Data on work function and density of states near the Fermi level for films that contain molybdenum

For 11 films that contain molybdenum, the work function and density of states near the Fermi level were calculated with optB88-vdW using CP2K and are given below. Before the calculations, each crystal structure was relaxed with PBEsol.

<table>
<tr><th>crystal</th><th>crystal structure</th><th>film</th><th>work function (eV)</th><th>DOS within 0.2 eV of the Fermi level (states/eV per atom)</th></tr>
<tr><td>TiAl4Mo(001)</td><td>C2/m</td><td>18.1 Å</td><td>4.44</td><td>0.48</td></tr>
<tr><td>BaMo3Te3(0001)</td><td>–</td><td>11 Å, Ba at the surface</td><td>3.51</td><td>0.58</td></tr>
<tr><td>WMoSi4(110)</td><td>P4/mmm</td><td>6.8 Å</td><td>4.40</td><td>0.60</td></tr>
<tr><td>TiMoN(100)</td><td>Imma</td><td>8.3 Å</td><td>3.72</td><td>0.66</td></tr>
<tr><td>W2MoSi6(110)</td><td>I4/mmm</td><td>4.5 Å</td><td>4.61</td><td>0.69</td></tr>
<tr><td>MoSiGe(110)</td><td>I4mm</td><td>4.6 Å</td><td>4.52</td><td>0.71</td></tr>
<tr><td>Ta2W3Mo(010)</td><td>Cmm2</td><td>9.1 Å</td><td>4.97</td><td>0.73</td></tr>
<tr><td>RuMoN2(11-20)</td><td>P6_3/mmc</td><td>4.3 Å</td><td>4.69</td><td>0.80</td></tr>
<tr><td>Pt2Mo(001)</td><td>Immm</td><td>12.4 Å</td><td>5.71</td><td>0.84</td></tr>
<tr><td>W3Mo2(010)</td><td>Fmmm</td><td>6.7 Å</td><td>4.95</td><td>0.87</td></tr>
<tr><td>W3Mo4(110)</td><td>C2/m</td><td>4.3 Å</td><td>4.61</td><td>1.10</td></tr>
</table>

In most cases, the density of states near the Fermi level is higher where the work function is larger. Ta2W3Mo(010) departs from this trend: its work function of 4.97 eV exceeds the 4.61 eV of W3Mo4(110), yet its density of states near the Fermi level of 0.73 states/eV per atom is lower than the 1.10 states/eV per atom of W3Mo4(110). The largest work function belongs to Pt2Mo(001) (5.71 eV), the smallest to BaMo3Te3(0001) (3.51 eV).